Computed defect formation energy, density of states near the Fermi level and maximum shift of a host atom of point defects in crystals that contain aluminium

I calculated the defect formation energy, density of states near the Fermi level and maximum shift of a host atom of 8 point defects in crystals that contain aluminium with r2SCAN in the unnamed plane-wave code, and the results are in the table below.

| crystal | crystal structure | defect | defect formation energy (eV) | DOS within 0.4 eV of the Fermi level (states/eV per atom) | max. shift of a host atom (Å) |
|---|---|---|---|---|---|
| TiV3Al2C2 | P3m1 | Al-on-Ti antisite, cell of 32 atoms | 1.727 | 0.474 | 0.015 |
| Al3NiRu | I4mm | Ru vacancy, cell of 24 atoms | 2.355 | 0.346 | 0.168 |
| TiNbAl6 | C2/m | Al vacancy (next to 8 Al, 1 Nb and 3 Ti), cell of 23 atoms | 2.910 | 0.448 | 0.101 |
| LaAl2Ge2 | P-3m1 | Ge-on-Al antisite, −1.5% biaxial strain in the (0001) plane, cell of 45 atoms | 1.061 | 0.342 | 0.080 |
| Sr4AlMoO8 | Cmmm | O vacancy (next to 1 Al), cell of 27 atoms | 4.984 | 0.161 | 0.301 |
| AlCd2AgTe4 | Pmm2 | Al interstitial, cell of 33 atoms | 1.911 | 0.113 | 0.656 |
| NbAlCo2 | Heusler | H interstitial, cell of 33 atoms | 0.388 | 0.197 | 0.112 |
| ThAl3 | P6_3/mmc | Al vacancy, cell of 23 atoms | 0.861 | 0.419 | 0.055 |

On the whole, the maximum shift of a host atom tends to be smaller where the density of states near the Fermi level is higher. Compare the Ru vacancy in Al3NiRu and the Ge-on-Al antisite in LaAl2Ge2: the density of states near the Fermi level is higher for the Ru vacancy in Al3NiRu (0.346 states/eV per atom, against 0.342 states/eV per atom), but the maximum shift of a host atom is larger (0.168 Å, against 0.080 Å). The lowest density of states near the Fermi level belongs to the Al interstitial in AlCd2AgTe4, at 0.113 states/eV per atom. The highest belongs to the Al-on-Ti antisite in TiV3Al2C2, at 0.474 states/eV per atom. These are neutral defects, and the energies count atoms as exchanged with the pure elements.